Films with (110) faces that contain nitrogen compared by band gap, mean nearest-neighbour distance and work function

For 10 films with (110) faces that contain nitrogen we tabulate the band gap, mean nearest-neighbour distance and work function. These are computed results, obtained with PBEsol using GPAW 26.7.0.

| crystal | crystal structure | film | band gap (eV) | mean nearest-neighbour distance (Å) | work function (eV) |
|---|---|---|---|---|---|
| TiMoN(110) | I4_1md | 4.4 Å | 0.0 | 1.953 | 3.71 |
| MoN(110) | I4/mmm | 6.0 Å | 0.0 | 2.006 | 3.71 |
| ZrTi2CN2(110) | I4mm | 8.7 Å | 0.0 | 2.068 | 2.94 |
| Sc2TiN3(110) | – | 10 Å, Ti at the surface | 0.0 | 2.079 | 3.68 |
| HfTiN2(110) | P4/mmm | 8.8 Å | 0.0 | 2.108 | 2.38 |
| ZrTiN2(110) | P4/mmm | 6.6 Å | 0.0 | 2.132 | 2.49 |
| Sc2TaN3(110) | – | 10 Å, Ta at the surface | 0.0 | 2.137 | 4.11 |
| TaNb2CN2(110) | I4mm | 8.8 Å | 0.0 | 2.143 | 3.43 |
| ZrHfNbN3(110) | I4mm | 4.5 Å | 0.0 | 2.186 | 2.95 |
| Al7As5N2(110) | – | 14 Å, N at the surface | 0.0 | 2.238 | 4.74 |

We find no clear pattern linking the mean nearest-neighbour distance to the work function in this set. Of the crystals listed, Al7As5N2(110) has the largest mean nearest-neighbour distance (2.238 Å) and TiMoN(110) the smallest (1.953 Å).